**Elastic constant C44, elastic constant C33 and effective hole mass of crystals that contain sulfur**

The elastic constant C44, elastic constant C33 and effective hole mass of 10 crystals that contain sulfur were calculated with the unnamed plane-wave code at the PBE+D3(BJ) level and are collected in the table.

```
crystal              C44 (GPa)  C33 (GPa)  hole mass (mₑ)
Sn3SeS5 (P3m1)            11.0       29.7             0.6
SnSeS (P-3m1)             11.1       30.3             0.7
GaInS2 (R3m)              11.6       36.4             0.3
Al4Se3S (P3m1)             8.5       37.0             0.5
Hf3SeS5 (P3m1)            12.2       43.4             0.3
Al2SeS2 (P-3m1)            8.4       43.6             0.6
Zr3Hf4TiS16 (P-3m1)       12.7       45.2             0.6
WMo3S8 (P-6m2)            20.8       63.2             0.7
W2Mo2TeSe6S (P3m1)        22.8       66.9             1.2
WSeS (P-6m2)              22.6       67.0             0.8
```

The elastic constant C33 generally follows the elastic constant C44: where one is higher, the other is usually higher. Compare SnSeS and Al2SeS2: 11.1 GPa against 8.4 GPa for the elastic constant C44, but 30.3 GPa against 43.6 GPa for the elastic constant C33, so the elastic constant C33 of SnSeS is lower despite its higher elastic constant C44. Of the crystals listed, 3 contain tungsten. Their mean elastic constant C33 is 65.7 GPa, compared with 37.9 GPa for the rest.